**Point defects in crystals that contain nitrogen: maximum atomic spin moment and maximum gap near the Fermi level**

Calculations with r2SCAN+rVV10 in VASP were carried out for 15 point defects in crystals that contain nitrogen. The table lists the resulting maximum atomic spin moment and maximum gap near the Fermi level. The crystal structures had been relaxed with PBEsol beforehand.

```
crystal      crystal structure                                                                 defect  max. spin moment of an atom (μB)  max. gap near the Fermi level (eV)
CrH12IN4Cl2               C2/m                                             Br-doped, cell of 40 atoms                             2.942                                 2.8
SiGeN2O                     Cm                                           Ge vacancy, cell of 29 atoms                             0.755                                 2.4
Ge2SiN4                 P2_1/m                             Ge vacancy (site 2 of 2), cell of 27 atoms                             0.677                                 1.8
MgGeN2                  Pna2_1                                              C-doped, cell of 32 atoms                             0.367                                 1.8
ScAl7N8                     Cm                                                               7.14% Hg                             0.209                                 2.7
ScInN2                    R-3m     Pb-doped, −2% biaxial strain in the (0001) plane, cell of 28 atoms                             0.199                                 0.9
AlN                   wurtzite   Ge-doped, −0.5% biaxial strain in the (0001) plane, cell of 36 atoms                             0.194                                 3.8
ScGaIn2N4                 P3m1                                             Cd-doped, cell of 32 atoms                             0.191                                 1.0
Si3N4                     P31c                                              S-doped, cell of 28 atoms                             0.186                                 2.4
Si5GeN8                    I-4                    N vacancy (next to 1 Ge and 2 Si), cell of 27 atoms                             0.176                                 1.3
Mg2SiGeN4                 P2_1                                             Ga-doped, cell of 32 atoms                             0.175                                 3.6
Al5GaN6                   P31m                                                               6.67% Cd                             0.162                                 3.4
Al2B3N5                     Cm                              N vacancy (site 5 of 5), cell of 29 atoms                             0.141                                 1.3
Si3Ge3N8                   P-6                             N vacancy (next to 3 Si), cell of 27 atoms                             0.106                                 2.3
ScAlN2                    Cmmm  Al vacancy, +1.6% biaxial strain in the (110) plane, cell of 31 atoms                             0.071                                 1.1
```

The maximum atomic spin moment did not follow the maximum gap near the Fermi level in any evident way. Ge-doped AlN came out with the largest maximum gap near the Fermi level, 3.8 eV. At the other end, Pb-doped ScInN2 gave 0.9 eV. Averaged over the 4 crystals that contain scandium, the maximum gap near the Fermi level was 1.4 eV. For the rest it was 2.4 eV.